On the formation energies of crystals of two elements

AM05 calculations in VASP give the formation energies shown below for 7 crystals of two elements. The mean atomic mass is not a calculated result but follows from the formula.

| crystal | structure | formation energy (eV/atom) | mean atomic mass (u) |
|---|---|---|---|
| Nb3Sb | Pm-3n | −0.360 | 100 |
| AlRe2 | I4/mmm | −0.255 | 133 |
| MoC | WC type | −0.212 | 54 |
| Ta3Mo5 | Pmmm | −0.118 | 128 |
| AgPd | Pmmn | −0.026 | 107 |
| WSn2 | P6_222 | 0.415 | 140 |
| WPb2 | P6_222 | 1.054 | 199 |

Broadly, a crystal with a higher formation energy also has a higher mean atomic mass. This does not hold for AgPd and AlRe2. Although AgPd has the higher formation energy (−0.026 eV/atom against −0.255 eV/atom), its mean atomic mass of 107 u is lower than the 133 u of AlRe2. The highest formation energy belongs to WPb2 (1.054 eV/atom), the lowest to Nb3Sb (−0.360 eV/atom).